**Calculated formation energy, density and electronic permittivity for crystals that contain arsenic**

This table gives 14 crystals that contain arsenic with their formation energy, density and electronic permittivity, calculated in Quantum ESPRESSO with PBEsol. These calculations do not show whether all of these crystals can be made. Some exist only on paper.

```
crystal            formation energy (eV/atom)  density (g/cm³)  electronic relative permittivity
Mg2As2O7 (C2/m)                        -1.854              3.9                              3.30
NaLi2As (Heusler)                      -0.596              2.9                              7.94
Ca2AsCl (P3m1)                         -1.660              2.7                              5.18
AgAsO2 (C2)                            -0.768              5.5                              4.70
Al2AsP (Pmc2_1)                        -0.500              3.1                              9.01
Al2InAsP2 (P3m1)                       -0.386              3.7                              9.61
Sr3AsCl3 (Pm-3m)                       -2.086              3.4                              4.52
NaAsF6 (R-3)                           -2.342              3.0                              1.86
Al4AsP3 (P-4m2)                        -0.538              2.7                              8.66
Al2GaAs2P (P3m1)                       -0.434              3.8                             10.32
SrAsH (R3m)                            -0.741              4.2                              8.10
BAs (wurtzite)                         -0.014              5.2                              9.72
LiAsO3 (R-3)                           -1.620              4.4                              3.67
CaMgAsI (Pmm2)                         -0.908              3.1                              5.51
```

On the whole, electronic permittivity follows formation energy: the higher the formation energy, the higher the electronic permittivity, with exceptions. One exception: the formation energy of Mg2As2O7 is higher than that of Sr3AsCl3, -1.854 eV/atom against -2.086 eV/atom, yet its electronic permittivity, 3.30, is lower than 4.52. For the 4 crystals that contain phosphorus, mean electronic permittivity is 9.40. For all others it is 5.45.